Point defects in crystals that contain nitrogen, with calculated outward shift of the neighbours, maximum shift of a host atom, defect formation energy and maximum gap near the Fermi level

VASP was used to calculate the outward shift of the neighbours, maximum shift of a host atom, defect formation energy and maximum gap near the Fermi level of 11 point defects in crystals that contain nitrogen with LDA, and the results were entered in the table.

```
crystal,crystal structure,defect,mean outward shift of neighbours (Å),max. shift of a host atom (Å),defect formation energy (eV),max. gap near the Fermi level (eV)
AlGa2In3N6,P31m,"N vacancy (next to 1 Ga and 3 In), cell of 35 atoms",-0.09,0.18,1.93,1.48
TiSiN2O,P2_1,"Si-on-Ti antisite, cell of 30 atoms",-0.15,0.24,0.37,2.40
YSc2AlN4,R3m,"Y vacancy, cell of 31 atoms",0.11,0.12,8.16,0.43
GaInN2,P3m1,"N vacancy (next to 1 Ga and 3 In), cell of 35 atoms",-0.09,0.17,1.91,1.25
AlGa2In2N5,R3m,"Ga vacancy (site 2 of 2), cell of 39 atoms",0.12,0.14,5.06,0.98
Ga7InN8,P3m1,"In-on-Ga antisite (site 7 of 7), cell of 48 atoms",0.16,0.16,1.47,0.94
InAlN2,I-42d,"N vacancy, cell of 31 atoms",0.19,0.19,3.71,1.74
GaAlN2,P3m1,"N-on-Al antisite, cell of 36 atoms",0.07,0.19,9.14,0.99
ZrSi5N8,I-4,"Si vacancy (site 2 of 2), cell of 27 atoms",0.64,1.09,8.39,2.30
AlGaIn2N4,Pm,"In-on-Ga antisite, cell of 32 atoms",0.16,0.17,1.42,0.99
Mg2SiGeN4,P2_1,"Ge vacancy, cell of 31 atoms",0.16,0.29,9.97,2.92
```

The table showed a tendency for crystals of larger maximum gap near the Fermi level to have a larger maximum shift of a host atom. Compared with the N-on-Al antisite in GaAlN2, the N vacancy in AlGa2In3N6 had a larger maximum gap near the Fermi level, 1.48 eV against 0.99 eV, but a smaller maximum shift of a host atom, 0.18 Å against 0.19 Å, contrary to the tendency.

The energies listed were for neutral defects, where atoms were exchanged with the pure elements.